## Results for crystals that contain aluminium, c-axis product of resistivity and mean free path, minimum optical phonon frequency and Drude plasma energy

The table below lists c-axis product of resistivity and mean free path, minimum optical phonon frequency and Drude plasma energy for 13 crystals that contain aluminium, all calculated with PBEsol in VASP.

| crystal | c-axis product of resistivity and mean free path (×10⁻¹⁶ Ω m²) | min. optical phonon at Γ (cm⁻¹) | Drude plasma energy (eV) |
|---|---|---|---|
| Al3RhIr2 (P4/mmm) | 25.7 | 94.9 | 4.2 |
| Al3Co2Ir (P4/mmm) | 24.1 | 126.9 | 3.8 |
| CaAl2Ga2 (P-3m1) | 21.5 | 100.9 | 5.1 |
| AlCo2Ge2 (P-3m1) | 21.2 | 150.9 | 4.1 |
| Al4CuRu (I422) | 16.4 | 148.5 | 5.8 |
| SrMg2AlIn (I4mm) | 14.9 | 91.5 | 4.8 |
| AlCoAg2 (P3m1) | 12.8 | 62.6 | 5.4 |
| AlCo2Ir (P4/mmm) | 10.2 | 153.4 | 5.2 |
| Al2Pt (CdI2 type) | 9.1 | 142.2 | 6.4 |
| AlNiCu (P3m1) | 8.1 | 111.2 | 5.9 |
| Al3Ni2Rh (P-3m1) | 7.5 | 141.1 | 6.2 |
| AlWMo (I4mm) | 6.9 | 166.9 | 4.8 |
| Al2RhMo (P4/mmm) | 6.0 | 71.1 | 6.3 |

Minimum optical phonon frequency and Drude plasma energy show no clear relation here. For AlCoAg2 the minimum optical phonon frequency is 62.6 cm⁻¹, the lowest in the set, whereas AlWMo reaches 166.9 cm⁻¹, the highest. AlCo2Ge2 and Al4CuRu have nearly the same minimum optical phonon frequency (150.9 cm⁻¹ and 148.5 cm⁻¹), yet their Drude plasma energy differs clearly, 4.1 eV against 5.8 eV.